Using VASP with PBEsol, we computed the lattice parameter a and Drude plasma energy of 7 crystals of space group Cmcm that contain boron. The table gives the values.

| crystal | a (Å) | Drude plasma energy (eV) |
|---|---|---|
| NiB | 2.890 | 5.0 |
| TaB | 3.266 | 5.1 |
| CrB | 2.892 | 5.4 |
| VB | 3.016 | 4.2 |
| MoB | 3.131 | 6.8 |
| FeB | 2.840 | 4.7 |
| NbB | 3.275 | 4.9 |

- In this table, the Drude plasma energy and the lattice parameter a showed no clear relation to each other.
- The Drude plasma energy ranged from 4.2 eV for VB to 6.8 eV for MoB.
- Replacing one element by heavier members of its group gave the series VB 4.2 eV, NbB 4.9 eV, TaB 5.1 eV. The Drude plasma energy increased at each step.